### Table of films with (110) faces with their computed surface energy, work function and density of states near the Fermi level

What you see in the table are the surface energy, work function and density of states near the Fermi level of 13 films with (110) faces, calculated with r2SCAN using GPAW.

| crystal | crystal structure | film | surface energy (J/m²) | work function (eV) | DOS within 0.2 eV of the Fermi level (states/eV per atom) |
|---|---|---|---|---|---|
| Al3Cu2Ag(110) | P2/m | 9.5 Å | 0.793 | 4.349 | 0.227 |
| Ti2AlCu(110) | Pmmm | 9.2 Å | 1.887 | 4.345 | 1.022 |
| Mo6C5(110) | C2/m | 8.8 Å | 1.818 | 3.978 | 0.417 |
| WMo(110) | CsCl type | 17.8 Å | 3.265 | 4.629 | 0.586 |
| TaNbRu2(110) | P4/mmm | 6.4 Å | 2.512 | 4.615 | 0.736 |
| Cs2WCl6(110) | Fm-3m | 10.7 Å | 0.129 | 4.271 | 1.572 |
| LiIn(110) | CsCl type | 18.9 Å | 0.385 | 3.568 | 0.309 |
| AuSn(110) | CsCl type | 9.9 Å | 0.389 | 4.353 | 0.425 |
| NiH(110) | rock salt | 3.9 Å | 1.896 | 4.386 | 0.924 |
| TiVCN(110) | P4/mmm | 6.2 Å | 1.484 | 3.496 | 0.630 |
| WSi2(110) | I4/mmm | 4.5 Å | 2.345 | 4.356 | 0.615 |
| Ta2W2Mo3(110) | C2/m | 4.4 Å | 3.238 | 4.416 | 0.911 |
| MgCuSb(110) | half-Heusler | 10.9 Å | 0.839 | 4.001 | 0.149 |

- If you scan the work function column, the top value belongs to WMo(110) with 4.629 eV and the bottom value to TiVCN(110) with 3.496 eV.
- If you sort by surface energy, the work function tends to climb along with it. It is a tendency, not a strict rule.
- Not every pair fits. For Mo6C5(110) the surface energy is 1.818 J/m² and for AuSn(110) it is 0.389 J/m², so Mo6C5(110) is ahead there. Its work function, however, is smaller: 3.978 eV for Mo6C5(110), 4.353 eV for AuSn(110).
- LiIn(110) (0.385 J/m²) and AuSn(110) (0.389 J/m²) are close in surface energy. In work function they are clearly apart, at 3.568 eV and 4.353 eV.